Calculations with TASK in GPAW 26.7.0 gave the band gaps of 19 crystals that contain gallium. The table shows the results. Before these calculations, the structures were relaxed with a different method, PBEsol. The formula alone gives the mean atomic mass. No calculation is needed for it.

```json
[
  {"crystal": "GaTlTeSe", "structure": "P4/mbm", "mean atomic mass (u)": 120.17, "band gap (eV)": 1.42},
  {"crystal": "GaSb", "structure": "zinc blende", "mean atomic mass (u)": 95.74, "band gap (eV)": 0.89},
  {"crystal": "AlGa5As6", "structure": "P3m1", "mean atomic mass (u)": 68.76, "band gap (eV)": 1.67},
  {"crystal": "Ga3SbP2", "structure": "I-4m2", "mean atomic mass (u)": 65.48, "band gap (eV)": 1.33},
  {"crystal": "Ga3As2P", "structure": "Cm", "mean atomic mass (u)": 65.00, "band gap (eV)": 2.04},
  {"crystal": "GaAlAs2", "structure": "P-4m2", "mean atomic mass (u)": 61.64, "band gap (eV)": 2.01},
  {"crystal": "Al2GaAs3", "structure": "I-4m2", "mean atomic mass (u)": 58.08, "band gap (eV)": 2.37},
  {"crystal": "GaP", "structure": "wurtzite", "mean atomic mass (u)": 50.35, "band gap (eV)": 2.33},
  {"crystal": "GaP", "structure": "zinc blende", "mean atomic mass (u)": 50.35, "band gap (eV)": 2.38},
  {"crystal": "AlGa5P6", "structure": "P3m1", "mean atomic mass (u)": 46.79, "band gap (eV)": 2.31},
  {"crystal": "ZnBeGaCuS4", "structure": "I-4", "mean atomic mass (u)": 41.99, "band gap (eV)": 3.12},
  {"crystal": "Ga2O3", "structure": "R-3c", "mean atomic mass (u)": 37.49, "band gap (eV)": 4.38},
  {"crystal": "MgZnGa4O8", "structure": "F-43m", "mean atomic mass (u)": 35.47, "band gap (eV)": 4.61},
  {"crystal": "Be2GaCuS4", "structure": "I-42m", "mean atomic mass (u)": 34.94, "band gap (eV)": 2.75},
  {"crystal": "AlGa2N3", "structure": "Immm", "mean atomic mass (u)": 34.74, "band gap (eV)": 2.65},
  {"crystal": "Sc2GaN3", "structure": "P3m1", "mean atomic mass (u)": 33.61, "band gap (eV)": 3.62},
  {"crystal": "GaF3", "structure": "R-3c", "mean atomic mass (u)": 31.68, "band gap (eV)": 7.38},
  {"crystal": "GaAlN2", "structure": "P3m1", "mean atomic mass (u)": 31.18, "band gap (eV)": 4.24},
  {"crystal": "GaAlN2", "structure": "P-4m2", "mean atomic mass (u)": 31.18, "band gap (eV)": 4.17}
]
```

The band gap is largest for GaF3, at 7.38 eV. It is smallest for GaSb, at 0.89 eV. In most cases, a larger band gap comes with a lower mean atomic mass. Ga2O3 and AlGa2N3 break the pattern. The band gap is 4.38 eV for Ga2O3 and 2.65 eV for AlGa2N3. The mean atomic mass is 37.49 u for Ga2O3 and 34.74 u for AlGa2N3, so that of Ga2O3 is higher.

These calculations do not show whether all of these crystals can be made. Some exist only on paper.